**Calculated surface energy, ionisation energy and band gap, films that contain niobium**

We calculate surface energy, ionisation energy and band gap for 10 films that contain niobium with r2SCAN, running GPAW 26.7.0, and list the results below.

| crystal | crystal structure | film | surface energy (J/m²) | ionisation energy (eV) | band gap (eV) |
|---|---|---|---|---|---|
| NbVBi2O8(100) | I-4m2 | 11.1 Å | 0.4 | 7.475 | 2.84 |
| NbVO5(010) | Cm | 7.4 Å | 0.5 | 7.273 | 2.26 |
| ScNbO4(001) | P2/c | 5.1 Å | 1.2 | 7.105 | 3.25 |
| Nb2O5(110) | C2/m | 7.3 Å | 0.7 | 7.084 | 3.14 |
| TaNbO5(010) | P2_1/m | 3.8 Å | 0.7 | 7.062 | 3.19 |
| NbVO4(100) | P-42_1m | 9.4 Å | 1.0 | 5.590 | 0.58 |
| NbCrO4(100) | I-4m2 | 7.7 Å | 0.8 | 5.524 | 1.28 |
| Ba2YNbO6(110) | Fm-3m | 9.0 Å | 1.4 | 5.477 | 2.69 |
| NbSiC2(11-20) | R3m | 6.4 Å | 1.8 | 4.179 | 0.15 |
| NbN(110) | I4_1md | 6.1 Å | 3.0 | 2.933 | 0.31 |

For the ionisation energy, NbVBi2O8(100) leads the table with 7.475 eV, and NbN(110) comes last with 2.933 eV. The table shows the surface energy mostly running against the ionisation energy: higher ionisation energy, lower surface energy. ScNbO4(001) and TaNbO5(010) do not fit the tendency. With the higher ionisation energy (7.105 eV against 7.062 eV), ScNbO4(001) still has the higher surface energy (1.2 J/m² against 0.7 J/m²).